The table holds band gap, electron affinity and ionisation energy for 18 films with (010) faces. The values come from PBE0@PBE calculations run in GPAW 26.7.0. The geometries come from a prior relaxation with PBE.

```
crystal,crystal structure,film,band gap (eV),electron affinity (eV),ionisation energy (eV)
AlGa4As5(010),Cm,6.1 Å,1.647,4.2,5.841
InAlN2(010),Pmc2_1,5.8 Å,2.808,3.5,6.342
Na2Bi2TeS3(010),Cm,8.3 Å,2.937,2.7,5.631
YTaO4(010),C2/c,16.6 Å,6.208,2.5,8.745
ZrHfO4(010),P2_1/m,5.4 Å,6.289,1.9,8.161
Li2AgBr3(010),C2/m,6.0 Å,4.795,2.6,7.437
Ge5Te3SeS(010),Cm,8.2 Å,1.932,3.5,5.479
Al2GaP3(010),Imm2,17.5 Å,2.509,3.8,6.348
ZrO2(010),P2_1/c,5.2 Å,4.419,1.0,5.449
Cd4SeS3(010),Cm,8.5 Å,3.290,3.8,7.046
Ta2O5(010),Pmmn,6.6 Å,4.405,2.8,7.239
SnSiO4(010),Cmmm,13.0 Å,3.799,5.2,9.012
AlAgSeS(010),Cc,4.2 Å,4.465,2.9,7.375
MgBe3O4(010),Cm,4.3 Å,5.994,1.5,7.532
GeO2(010),Pbcn,8.1 Å,3.602,5.9,9.500
GaAlN2(010),Cm,6.3 Å,4.206,2.9,7.148
Mg2CdO3(010),Immm,4.5 Å,3.849,2.8,6.636
TaAlO4(010),Pbcn,5.7 Å,6.958,2.2,9.140
```

Where the electron affinity is larger, the band gap is mostly smaller. The tendency fails for GeO2(010) and Ge5Te3SeS(010). Although GeO2(010) has the larger electron affinity (5.9 eV against 3.5 eV), its band gap is larger (3.602 eV against 1.932 eV).